For 12 crystals that contain caesium, band gaps were computed at the HSE06@PBE level using GPAW and are summarized in the table. The calculations used structures relaxed at the PBEsol level. The mean atomic masses listed are formula-based values, not calculation results.

| crystal | band gap (eV) | mean atomic mass (u) |
|---|---|---|
| Cs2MgS2O6 (R-3m) | 6.3 | 41 |
| CsClO3 (R3m) | 6.9 | 43 |
| CsInCl4 (P4_2/nmc) | 5.2 | 65 |
| Cs2NaLuCl6 (Fm-3m) | 6.9 | 68 |
| Cs2AgSbCl6 (Fm-3m) | 2.2 | 71 |
| Cs2Ga2Br3Cl3 (Fmm2) | 1.5 | 75 |
| CsBrF (I4/mmm) | 3.8 | 77 |
| CsCl (zinc blende) | 5.7 | 84 |
| CsAuCl3 (I4/mmm) | 1.1 | 87 |
| Cs6Br4O (R-3c) | 3.5 | 103 |
| CsPbBr3 (Pnma) | 3.6 | 116 |
| CsGeI3 (R3m) | 1.0 | 117 |

For the subset of 3 crystals that contain oxygen, the mean band gap is 5.6 eV. For the remaining crystals it is 3.4 eV. The data show a general trend of mean atomic mass falling with increasing band gap.

Compared with Cs2AgSbCl6, CsCl has a larger band gap (5.7 eV against 2.2 eV), while its mean atomic mass is higher (84 u against 71 u). A second exception is CsPbBr3 against Cs2Ga2Br3Cl3: the band gap of CsPbBr3 is larger (3.6 eV against 1.5 eV), yet its mean atomic mass is higher (116 u against 75 u).